The values in this table are calculated magnetocrystalline anisotropy per volume, orbital moment of the most magnetic element and net spin moment per atom for 10 crystals that contain platinum, obtained with PBEsol as implemented in VASP.

| crystal | structure | magnetic anisotropy per volume, positive for an easy axis (MJ/m³) | orbital moment of the most magnetic element (μB) | net moment per atom (μB) |
|---|---|---|---|---|
| FePt3 | P4/mmm | 1.110 | 0.04 | 0.00 |
| Ti2MnAl2FePt2 | P-4m2 | -0.627 | -0.01 | 0.12 |
| CoPt7 | Fm-3m | 0.000 | 0.03 | 0.47 |
| Ni3Pt | Cu3Au type | 0.000 | 0.02 | 0.59 |
| Cr2Pd5Pt | I4/mmm | 3.961 | 0.06 | 0.64 |
| CrPdPt2 | P4/mmm | -11.019 | 0.05 | 0.65 |
| CrPt3 | Cu3Au type | 0.000 | 0.14 | 0.66 |
| CoPt3 | Cu3Au type | 0.000 | 0.05 | 0.71 |
| Co2NiPt | P4/mmm | 4.564 | 0.09 | 1.16 |
| FeCoNiPt | Pmmm | 7.683 | 0.06 | 1.39 |

Crystals with a higher orbital moment of the most magnetic element mostly have a larger net spin moment per atom as well. Compare CrPt3 and FeCoNiPt: the orbital moment of the most magnetic element is 0.14 μB for CrPt3 and 0.06 μB for FeCoNiPt, while the net spin moment per atom is 0.66 μB and 1.39 μB. So the crystal with the higher orbital moment of the most magnetic element here has the smaller net spin moment per atom. At 0.14 μB, the orbital moment of the most magnetic element of CrPt3 is the highest in the table. The lowest is that of Ti2MnAl2FePt2, at -0.01 μB. The mean orbital moment of the most magnetic element is 0.08 μB for the 3 crystals that contain chromium and 0.04 μB for the others.